**Surface energy and mean nearest-neighbour distance of films with (010) faces**

Listed here are 8 films with (010) faces together with their surface energy and mean nearest-neighbour distance, each obtained from an EAM calculation in LAMMPS 22 Jul 2025.

```
crystal,crystal structure,film,surface energy (J/m²),mean nearest-neighbour distance (Å)
Al3Cu(010),R-3m,5.6 Å,1.18,2.576
AgMo4(010),Fmmm,4.4 Å,1.81,2.698
TaWMo2(010),Cmm2,4.6 Å,2.21,2.706
Pt2Mo(010),Immm,7.9 Å,2.18,2.706
WMo3(010),Immm,8.9 Å,2.28,2.711
WMo(010),Cmmm,6.7 Å,2.36,2.715
TaW2(010),Fmmm,4.6 Å,2.34,2.719
TiW3(010),Cmmm,6.7 Å,2.23,2.742
```

No crystal here exceeds WMo(010) in surface energy, and none falls below Al3Cu(010), whose value of 1.18 J/m² compares with 2.36 J/m² for WMo(010). Crystals with a higher surface energy tend to have a larger mean nearest-neighbour distance as well, though the trend is not strict.

Compare WMo(010) with TiW3(010). The former has the higher surface energy, 2.36 J/m² against 2.23 J/m², but its mean nearest-neighbour distance is smaller, 2.715 Å against 2.742 Å. Taking only the 5 crystals that contain tungsten, the surface energy averages 2.28 J/m², whereas the others average 1.72 J/m².